Computed gap between filled and empty levels and defect formation energy of point defects in crystals that contain zinc

The table below lists the gap between filled and empty levels and defect formation energy of 13 point defects in crystals that contain zinc. All values were calculated with PBEsol in GPAW.

| crystal | crystal structure | defect | gap between filled and empty levels (eV) | defect formation energy (eV) |
|---|---|---|---|---|
| Y2ZnS4 | spinel | Y-on-Zn antisite, cell of 28 atoms | 0.0 | -2.45 |
| Zn2TeSe | P-4m2 | Se-on-Te antisite, cell of 32 atoms | 0.9 | -0.54 |
| Zn2CdSeS2 | P3m1 | O interstitial, cell of 25 atoms | 0.7 | -0.21 |
| ZnCd2HgS4 | P3m1 | Hg-on-Cd antisite (site 2 of 2), cell of 32 atoms | 0.5 | 0.86 |
| YZnCuP2 | P3m1 | Cu vacancy, cell of 29 atoms | 0.0 | 0.95 |
| Zn2Hg3Te4Se | R3m | Cu interstitial, cell of 31 atoms | 0.0 | 1.44 |
| Zn3CdTe4 | P3m1 | Zn vacancy (site 2 of 3), cell of 31 atoms | 0.0 | 2.21 |
| MgZn3O4 | Pm | Zn-on-Mg antisite, cell of 32 atoms | 1.1 | 2.40 |
| MgZn3S4 | P3m1 | S vacancy (site 1 of 4), cell of 31 atoms | 1.7 | 3.80 |
| Zn3CdSn2O8 | Imm2 | Sn interstitial, cell of 29 atoms | 0.5 | 3.84 |
| MgZnO2 | Ima2 | O vacancy (next to 2 Mg and 2 Zn), cell of 31 atoms | 1.5 | 4.74 |
| Mg3ZnO4 | Cmmm | O vacancy (next to 4 Mg and 2 Zn), −1% biaxial strain in the (001) plane, cell of 31 atoms | 2.5 | 5.60 |
| MgZnAl4O8 | F-43m | O vacancy (next to 3 Al and 1 Zn), cell of 27 atoms | 2.6 | 5.77 |

As a rule, crystals with a higher defect formation energy also have a larger gap between filled and empty levels, though the tendency is not strict. The Zn vacancy in Zn3CdTe4 and the Se-on-Te antisite in Zn2TeSe show an exception. The defect formation energy is higher for the Zn vacancy in Zn3CdTe4 (2.21 eV, against -0.54 eV for the Se-on-Te antisite in Zn2TeSe), yet the gap between filled and empty levels of the Zn vacancy in Zn3CdTe4 is smaller: 0.0 eV against 0.9 eV. These energies describe neutral defects, where atoms are exchanged with the pure elements.